The band gap, heat capacity at 300 K and elastic constant C33 of crystals that contain beryllium

For this report I calculated the band gap, heat capacity at 300 K and elastic constant C33 of 8 crystals that contain beryllium with PBEsol, using Quantum ESPRESSO, and the results are collected in the table.

```
crystal	structure	band gap (eV)	isobaric heat capacity at 300 K (J/(K·mol of atoms))	C33 (GPa)
LiBeSb	P4/nmm	0.6	22.6	61.71
LiBeAs	P4/nmm	0.9	21.5	98.56
LiBeP	P4/nmm	1.1	20.3	117.27
ZnBeCdTe3	P3m1	1.1	23.4	99.86
Be2TeSe	I-42d	2.0	20.3	114.84
ZnBeS2	R3m	2.7	20.7	179.58
BeCl2	P3_121	6.5	21.0	67.02
BeO	wurtzite	7.5	12.9	476.10
```

There is a rough trend in the table. The crystals with a higher elastic constant C33 usually have a lower heat capacity at 300 K. An example that breaks the pattern is ZnBeCdTe3 compared with BeCl2. Its elastic constant C33 (99.86 GPa) is higher than that of BeCl2 (67.02 GPa), and still its heat capacity at 300 K (23.4 J/(K·mol of atoms)) is higher than the 21.0 J/(K·mol of atoms) of BeCl2. I found the highest elastic constant C33 for BeO, at 476.10 GPa, while the lowest belongs to LiBeSb, at 61.71 GPa.

Compared with measured band gaps, those from PBEsol are usually too small.